Here you'll find 7 films that contain arsenic. For each, the band gap, mean nearest-neighbour distance, electron affinity and surface energy were calculated with r2SCAN in the unnamed code.

| crystal | crystal structure | film | band gap (eV) | mean nearest-neighbour distance (Å) | electron affinity (eV) | surface energy (J/m²) |
|---|---|---|---|---|---|---|
| Mn2As2O7(110) | C2/m | 5.2 Å | 2.09 | 1.7557 | 4.268 | 0.612 |
| AlGa2As3(100) | Imm2 | 10.0 Å | 1.11 | 2.4364 | 4.215 | 0.772 |
| ZnInAsSe(11-20) | R3m | 4.2 Å | 2.25 | 2.4411 | 3.392 | 0.387 |
| AlGa2SbAs2(11-20) | P3m1 | 8.2 Å | 1.16 | 2.4688 | 3.977 | 0.632 |
| PtSbAs(001) | P2_13 | 6.2 Å | 0.40 | 2.5004 | 4.609 | 0.887 |
| AlInBiAs(11-20) | R3m | 6.7 Å | 0.43 | 2.5667 | 4.430 | 0.527 |
| SrCuAs(11-20) | P6_3/mmc | 6.3 Å | 0.45 | 2.5892 | 3.360 | 1.006 |

The band gap ranges from 0.40 eV for PtSbAs(001) up to 2.25 eV for ZnInAsSe(11-20). There is a general tendency here: the mean nearest-neighbour distance is mostly smaller where the band gap is larger. SrCuAs(11-20) and PtSbAs(001) go against the trend. With 0.45 eV against 0.40 eV, SrCuAs(11-20) has the larger band gap, yet its mean nearest-neighbour distance of 2.5892 Å is larger than the 2.5004 Å of PtSbAs(001).